We report gap between filled and empty levels, distance to the site's neighbours and maximum atomic spin moment of 10 point defects in crystals that contain scandium, all computed with r2SCAN using VASP.

```
crystal	crystal structure	defect	gap between filled and empty levels (eV)	mean distance to neighbours (Å)	max. spin moment of an atom (μB)
LaScSi2O7	C2	4.76% N	1.871	1.707	0.573
Sc2SiGeO7	Cm	7.14% N	1.460	1.726	0.579
ScAl2N3	Cm	5.56% C	0.995	2.043	0.321
ScAl2BiO6	R3	Ge-doped, cell of 40 atoms	0.840	2.148	0.322
Sc5Al3N8	P-6m2	4.17% C	0.433	2.143	0.349
ScAl2GaO6	R3	Sn-doped, cell of 40 atoms	0.280	2.191	0.320
ScIn3N4	Pm	6.25% C	0.142	2.198	0.272
LaScAl2O6	Imm2	Sn-doped, cell of 40 atoms	0.033	2.025	0.456
LuScTa2O8	P2	Zr-doped, cell of 24 atoms	0.000	2.108	0.136
ScGaCu2O4	P-3m1	Hg-doped, cell of 32 atoms	0.000	2.291	0.094
```

Maximum atomic spin moment and distance to the site's neighbours tend to move in opposite directions across the table. Counter to this, the distance to the site's neighbours of Ge-doped ScAl2BiO6 (2.148 Å) is larger than that of Zr-doped LuScTa2O8 (2.108 Å), although Ge-doped ScAl2BiO6 has the larger maximum atomic spin moment (0.322 μB against 0.136 μB).